Calculated bulk modulus and band gap of crystals of two elements

The table lists the bulk modulus and band gap of 12 crystals of two elements, calculated with LDA in the unnamed plane-wave code. The calculations do not provide the mean atomic mass. It is obtained from the formula of each crystal.

\begin{tabular}{lrrrr}
\hline
crystal & structure & bulk modulus (GPa) & mean atomic mass (u) & band gap (eV) \\
\hline
AuAl & P2\_1/m & 122 & 111.98 & 0.0 \\
YSe & rock salt & 93 & 83.94 & 0.0 \\
LaN & P6\_3mc & 91 & 76.46 & 0.9 \\
LaN & P4/nmm & 66 & 76.46 & 1.2 \\
GaAs & I-4m2 & 83 & 72.32 & 0.0 \\
HfO2 & P4\_2/mnm & 234 & 70.16 & 3.9 \\
Na2Te & antifluorite & 23 & 57.86 & 2.1 \\
NbN & rock salt & 350 & 53.46 & 0.0 \\
GaN & I4mm & 202 & 41.87 & 0.1 \\
FeF2 & rutile & 124 & 31.28 & 0.1 \\
Na2S & antifluorite & 34 & 26.01 & 2.5 \\
SiO2 & Fd-3m & 157 & 20.03 & 5.3 \\
\hline
\end{tabular}

Of all crystals listed, NbN has the highest bulk modulus (350 GPa), while Na2Te has the lowest bulk modulus (23 GPa). For these crystals, knowing the bulk modulus says little about the mean atomic mass. Despite a similar bulk modulus, 122 GPa for AuAl and 124 GPa for FeF2, the two crystals differ clearly in mean atomic mass: 111.98 u against 31.28 u.